# Calculated volume per atom and effective electron mass for crystals of space group I-4m2

This table covers 14 crystals of space group I-4m2. It shows volume per atom and effective electron mass. These were computed with PBE, using VASP 6.6.1. Mean atomic mass comes from the formula alone. No calculation is needed.

```
crystal      volume per atom (Å³)  electron mass (mₑ)  mean atomic mass (u)
Zn5Se3S2                     22.2                0.12                    63
Zn4HgS5                      21.4                0.14                    62
Cd2PbSe2S                    31.8                0.28                   104
Sc2GeSe4                     23.8                0.48                    68
Zn4PbS5                      22.7                0.72                    63
La2Zr3ZnO10                  14.5                0.62                    49
Cd5Te2S3                     29.8                0.07                    91
TaAlSi2O8                    10.0                1.32                    33
GaIn4P5                      25.3                0.05                    68
Zr2HfSiO8                    12.4                1.23                    43
Zn5TeSe2S2                   23.3                0.11                    68
ZrHf2SiO8                    12.3                0.60                    50
HfGeO4                       12.6                0.51                    53
Hf2SiGeO8                    11.4                0.56                    49
```

Cd2PbSe2S has the largest volume per atom, at 31.8 Å³. TaAlSi2O8 has the smallest, at 10.0 Å³. There is a tendency here. A larger volume per atom mostly means a higher mean atomic mass.

The tendency does not hold for La2Zr3ZnO10 and ZrHf2SiO8. The volume per atom is 14.5 Å³ for La2Zr3ZnO10 and 12.3 Å³ for ZrHf2SiO8. The mean atomic mass is 49 u for La2Zr3ZnO10 and 50 u for ZrHf2SiO8, so lower for La2Zr3ZnO10. 6 crystals here contain oxygen. Their mean volume per atom is 12.2 Å³. For the others, it is 25.0 Å³.